Table of band gaps for crystals that contain lanthanum

The table lists the band gaps of 15 crystals that contain lanthanum, calculated with PBE in VASP. All structures come from an earlier relaxation with r2SCAN. Mean atomic masses come from the chemical formulas, not from the calculations.

| crystal | structure | mean atomic mass (u) | band gap (eV) |
|---|---|---|---|
| LaAgO3 | R-3c | 59.0 | 0.000 |
| LaAgO3 | cubic perovskite | 59.0 | 0.000 |
| La3Ta2N3O4 | I-4m2 | 73.7 | 0.000 |
| LaGa3Pd2 | P6/mmm | 93.5 | 0.000 |
| LaAu | Cmcm | 167.9 | 0.000 |
| La2O3 | P6/mmm | 65.2 | 1.583 |
| La2HfPbO6 | R-3 | 76.0 | 2.394 |
| La3Y3Nb2O14 | C2 | 49.7 | 2.940 |
| La3NbO7 | Cmcm | 56.5 | 2.968 |
| LaTaSiGeO8 | I-4m2 | 45.7 | 3.200 |
| LaB2BrO4 | P-1 | 38.1 | 3.410 |
| La2O3 | P-3m1 | 65.2 | 3.861 |
| La2B4BrClO8 | P1 | 35.3 | 3.875 |
| LaYCl6 | P-6 | 55.1 | 3.885 |
| LaB2ClO4 | P-1 | 32.5 | 4.379 |

As a rule, the mean atomic mass is lower where the band gap is larger, with some exceptions. One exception is La2HfPbO6. It has a larger band gap than LaAgO3 (R-3c), 2.394 eV against 0.000 eV, but a higher mean atomic mass, 76.0 u against 59.0 u. A mean band gap of 4.046 eV holds for the 3 crystals that contain chlorine, and one of 1.696 eV for the others.